Crystals of space group P4mm: transverse speed of sound and mean nearest-neighbour distance

The transverse speed of sound and mean nearest-neighbour distance given here for 16 crystals of space group P4mm are computed values. They come from PET-MAD-S 1.6 calculations carried out with UPET.

<table>
<tr><th>crystal</th><th>transverse speed of sound (km/s)</th><th>mean nearest-neighbour distance (Å)</th></tr>
<tr><td>ZnIrRuSn</td><td>2.6</td><td>2.66</td></tr>
<tr><td>Ta2NbRu4W</td><td>1.8</td><td>2.71</td></tr>
<tr><td>K2Ag2TeSe</td><td>1.7</td><td>3.04</td></tr>
<tr><td>TaWSi2Ge2</td><td>3.7</td><td>2.66</td></tr>
<tr><td>NbPtIrRu</td><td>2.3</td><td>2.70</td></tr>
<tr><td>K2Mg2SbP</td><td>2.7</td><td>2.99</td></tr>
<tr><td>Ca4InBi</td><td>2.1</td><td>3.24</td></tr>
<tr><td>Nb2Si2CN</td><td>3.9</td><td>2.03</td></tr>
<tr><td>YSc2InN4</td><td>4.6</td><td>2.23</td></tr>
<tr><td>Ca4AlBi</td><td>2.2</td><td>3.21</td></tr>
<tr><td>Zr2Nb2CN</td><td>3.4</td><td>2.20</td></tr>
<tr><td>Nb2Mo2Si7Ge</td><td>5.0</td><td>2.60</td></tr>
<tr><td>Ti3Nb2Al11</td><td>4.1</td><td>2.76</td></tr>
<tr><td>Ca4ZnBi</td><td>2.2</td><td>3.18</td></tr>
<tr><td>Rb2Mg2SbP</td><td>2.3</td><td>3.04</td></tr>
<tr><td>Nb2Ge2BiSb</td><td>2.9</td><td>2.78</td></tr>
</table>

Of all crystals listed, Ca4InBi has the largest mean nearest-neighbour distance (3.24 Å). Nb2Si2CN has the smallest mean nearest-neighbour distance (2.03 Å). Mean nearest-neighbour distance and transverse speed of sound tend to move in opposite directions. Where the mean nearest-neighbour distance is larger, the transverse speed of sound is usually lower. The trend does not hold for Rb2Mg2SbP and Ta2NbRu4W. Rb2Mg2SbP has a larger mean nearest-neighbour distance than Ta2NbRu4W (3.04 Å and 2.71 Å). Its transverse speed of sound of 2.3 km/s is still higher than the 1.8 km/s of Ta2NbRu4W. Compare TaWSi2Ge2 and NbPtIrRu. Their mean nearest-neighbour distances are 2.66 Å and 2.70 Å, nearly equal. Their transverse speeds of sound are 3.7 km/s and 2.3 km/s, clearly different.